For 9 crystals that contain potassium, the minimum direct gaps were calculated with PBE+rVV10L using VASP, and the results are given in the table. The calculations were carried out on structures that had already been relaxed with PBEsol. It should be kept in mind that the mean atomic mass follows from the formula and is not a calculated result.

```json
[
  {"crystal": "KNaMgF4", "structure": "I4mm", "minimum direct gap (eV)": 6.235, "mean atomic mass (u)": 23.20},
  {"crystal": "Rb2K3Cl5", "structure": "C2/m", "minimum direct gap (eV)": 5.211, "mean atomic mass (u)": 46.55},
  {"crystal": "KLaF4", "structure": "P-6m2", "minimum direct gap (eV)": 4.661, "mean atomic mass (u)": 42.33},
  {"crystal": "Cs2KLiCl4", "structure": "P4mm", "minimum direct gap (eV)": 3.956, "mean atomic mass (u)": 56.71},
  {"crystal": "KAg2I3", "structure": "Cmcm", "minimum direct gap (eV)": 2.054, "mean atomic mass (u)": 105.92},
  {"crystal": "KAuO2", "structure": "Cmcm", "minimum direct gap (eV)": 1.982, "mean atomic mass (u)": 67.02},
  {"crystal": "KLaTi2O6", "structure": "I-42m", "minimum direct gap (eV)": 1.966, "mean atomic mass (u)": 36.97},
  {"crystal": "RbKAu2O4", "structure": "Amm2", "minimum direct gap (eV)": 1.845, "mean atomic mass (u)": 72.81},
  {"crystal": "K4ZnP2", "structure": "R-3m", "minimum direct gap (eV)": 1.047, "mean atomic mass (u)": 40.53}
]
```

The mean atomic mass and the minimum direct gap do not appear to be related in any systematic way here. Averaged over the 3 crystals that contain oxygen, the minimum direct gap is 1.931 eV. For the other crystals, the average is 3.861 eV.